Table of Debye temperature and formation energy: crystals that contain carbon

Calculated with MACE-MPA-0 in MACE 0.3.16, the Debye temperature and formation energy of 19 crystals that contain carbon are collected in the table below.

| crystal | structure | elastic Debye temperature (K) | formation energy (eV/atom) |
|---|---|---|---|
| ScAl2CNO | R-3m | 860 | −1.70 |
| Zr3NbC2N2 | R-3m | 674 | −1.26 |
| HfTi4RuC2N4 | C2 | 662 | −1.19 |
| ZrNb2CN2 | P-3m1 | 564 | −1.09 |
| TiNb2CN2 | I4/mmm | 558 | −1.02 |
| Ta2Nb2CN3 | C2/m | 564 | −0.93 |
| Ti2TaSiC2 | P3m1 | 618 | −0.80 |
| HfTaNb2C4 | C2/m | 634 | −0.72 |
| Al2CS | I-42d | 617 | −0.61 |
| TaNbC2 | C2/m | 630 | −0.60 |
| Ti3InC | Pm-3m | 479 | −0.55 |
| Nb2RuC | P6_3/mmc | 388 | −0.34 |
| TaCrC2 | P4/mmm | 582 | −0.24 |
| Mo6C5 | C2/m | 525 | −0.03 |
| Mn2ReSnC | P4/mmm | 340 | 0.07 |
| HfSi4Ge2C3 | I-4m2 | 327 | 0.11 |
| Si7GeSnC7 | R3m | 654 | 0.18 |
| Si4Ge4PbC | Imm2 | 285 | 0.27 |
| SiSn2C3 | Cmc2_1 | 488 | 0.42 |

SiSn2C3 has the highest formation energy, 0.42 eV/atom, while ScAl2CNO has the lowest, −1.70 eV/atom. In most pairs, the crystal with the higher Debye temperature has the lower formation energy. Compare Si7GeSnC7 with TiNb2CN2: the Debye temperature is 654 K against 558 K, while the formation energy is 0.18 eV/atom against −1.02 eV/atom, so Si7GeSnC7 has the higher formation energy despite the higher Debye temperature. HfTi4RuC2N4 and Si7GeSnC7 match closely in Debye temperature (662 K, 654 K) yet not in formation energy (−1.19 eV/atom, 0.18 eV/atom).

These calculations say nothing about whether each crystal can be made, and some of them exist only on paper.